**Crystals of three elements, computed maximum zone-centre phonon frequency without LO shift, density and volume per atom**

This table holds maximum zone-centre phonon frequency without LO shift, density and volume per atom for 8 crystals of three elements, all calculated in VASP at the rev-vdW-DF2 level.

```
crystal           max. phonon at Γ, no LO shift (cm⁻¹)  density (g/cm³)  volume per atom (Å³)
Pt3TeSe5 (P31m)                                 201.52            9.548                21.405
CdFeO2 (P4/mmm)                                 561.30            7.077                11.748
Ga2Cd2O5 (P-3m1)                                504.90            6.904                11.872
BiTeCl (P6_3mc)                                 189.83            6.239                33.004
BaSnO2 (Pma2)                                   479.81            6.056                19.745
WMo3S8 (P-6m2)                                  461.12            5.636                17.877
MoSnS4 (P-6m2)                                  418.64            4.747                19.990
Al2SeS (R3m)                                    466.75            2.931                23.370
```

The table shows maximum zone-centre phonon frequency without LO shift falling as volume per atom rises. Crystals with a larger volume per atom mostly have a lower maximum zone-centre phonon frequency without LO shift. Al2SeS and MoSnS4 go against this tendency. Al2SeS has the larger volume per atom (23.370 Å³ against 19.990 Å³), yet its maximum zone-centre phonon frequency without LO shift is higher: 466.75 cm⁻¹ against 418.64 cm⁻¹. For the 3 crystals that contain oxygen, the mean volume per atom comes to 14.455 Å³. The other crystals give 23.129 Å³. At the top of the volume per atom range is BiTeCl with 33.004 Å³. At the bottom is CdFeO2 with 11.748 Å³.